The band gaps shown here for 14 crystals of space group P31m were not measured but calculated, with PBE as implemented in FLEUR MaX-R8.1. Structural relaxation had been carried out separately, with PBEsol, prior to these calculations. The mean atomic mass required no calculation of the crystal and was obtained from the formula alone.

```
crystal      band gap (eV)  mean atomic mass (u)
Pt6Si2Ge             0.000                   144
HfMoC                0.000                    95
ZrMoC                0.000                    66
Fe2Co3Ni3Pd          0.000                    63
TiMoC                0.000                    52
AlGa2In3N6           0.621                    50
MgZn3Cd2O6           0.731                    45
AlMoC                0.000                    45
MgZn2O3              1.557                    34
Sc5AlN6              0.652                    28
Al6P5N               1.522                    28
Al3Ga2BN6            3.425                    26
Mg5ZnO6              3.042                    24
Al3GaB2N6            3.888                    21
```

Averaged over the 3 crystals that contain gallium, the band gap was 2.645 eV, compared with 0.682 eV for the remaining crystals. Crystals with a higher mean atomic mass generally had a smaller band gap. An exception to this tendency was AlGa2In3N6: its mean atomic mass was higher than that of AlMoC (50 u against 45 u), yet its band gap was larger (0.621 eV against 0.000 eV). Calculations with PBE generally underestimate band gaps relative to measurement.